Listed below are mean nearest-neighbour distance and ionisation energy of 14 films with (001) faces. All values were calculated with PBE using GPAW.

```
crystal         crystal structure                    film  mean nearest-neighbour distance (Å)  ionisation energy (eV)
CsCl(001)               rock salt                  14.2 Å                                 3.50                     5.8
BaI2(001)                    Pnma                  16.3 Å                                 3.49                     5.9
TlBr(001)               rock salt                  13.5 Å                                 3.19                     5.4
SrCaGe(001)                  Pnma                   4.6 Å                                 3.00                     2.2
PbS(001)                rock salt                  12.0 Å                                 2.74                     4.5
Bi2Se3(001)                  Pnma                  11.4 Å                                 2.74                     5.5
CdAs(001)                    Pbca                  12.2 Å                                 2.57                     4.5
BaAg2SnS4(001)               I222                   4.2 Å                                 2.52                     5.7
ZrO2(001)                I4_1/amd                  13.5 Å                                 2.08                     5.9
ZnSnO3(001)                  C2/m                  18.0 Å                                 1.97                     7.6
Ge2Sn3O10(001)                  –  8 Å, Ge at the surface                                 1.91                     7.4
NbNO(001)                  P2_1/c                   7.7 Å                                 1.91                     6.6
SiGeO4(001)                  P2/c                   4.7 Å                                 1.66                     7.8
MgC2(001)                  I4/mmm                   5.6 Å                                 1.58                     6.8
```

Crystals with a higher ionisation energy mostly have a smaller mean nearest-neighbour distance. An exception is BaI2(001). Its ionisation energy, 5.9 eV, is higher than that of CdAs(001), 4.5 eV, but its mean nearest-neighbour distance, 3.49 Å, is larger than the 2.57 Å of CdAs(001). Mean nearest-neighbour distance values of 3.50 Å for CsCl(001) and 2.74 Å for PbS(001) give another exception: the mean nearest-neighbour distance of CsCl(001) is larger, although its ionisation energy is higher (5.8 eV against 4.5 eV). Ionisation energy ranges from 2.2 eV for SrCaGe(001) to 7.8 eV for SiGeO4(001).